The values in this table are calculated effective electron mass and transverse speed of sound for 16 crystals of three elements, obtained with PBEsol as implemented in the unnamed plane-wave code.

| crystal | structure | electron mass (mₑ) | transverse speed of sound (km/s) |
|---|---|---|---|
| TlCu7O4 | C2/m | 0.162 | 0.97 |
| Hf2TiO6 | C222 | 1.344 | 1.48 |
| MgCd4Te5 | R3m | 0.076 | 1.58 |
| GaPO4 | C222_1 | 0.538 | 2.72 |
| Ca3PbF8 | Pm-3m | 1.092 | 2.73 |
| Y2Si2S7 | C2/m | 0.406 | 2.73 |
| YBiO4 | C2/c | 0.311 | 2.77 |
| Hf2SN2 | P6_3/mmc | 0.438 | 2.81 |
| AlInP2 | I-42d | 0.335 | 3.22 |
| Ga5As2P3 | Imm2 | 0.075 | 3.24 |
| Ge3Sn3N8 | Imm2 | 0.126 | 4.07 |
| BSbO4 | I4_1/amd | 0.271 | 4.55 |
| Al3P2N | Cmc2_1 | 0.353 | 4.61 |
| AlGaO3 | R3c | 0.330 | 4.82 |
| ScAlO3 | R3c | 2.664 | 5.03 |
| B4AsP3 | Cm | 0.343 | 6.50 |

The transverse speed of sound and the effective electron mass show no clear relation in this table. Splitting the table gives a mean transverse speed of sound of 4.42 km/s for the 4 crystals that contain aluminium and 3.01 km/s for all others. Of all entries, B4AsP3 has the highest transverse speed of sound (6.50 km/s) and TlCu7O4 the lowest (0.97 km/s).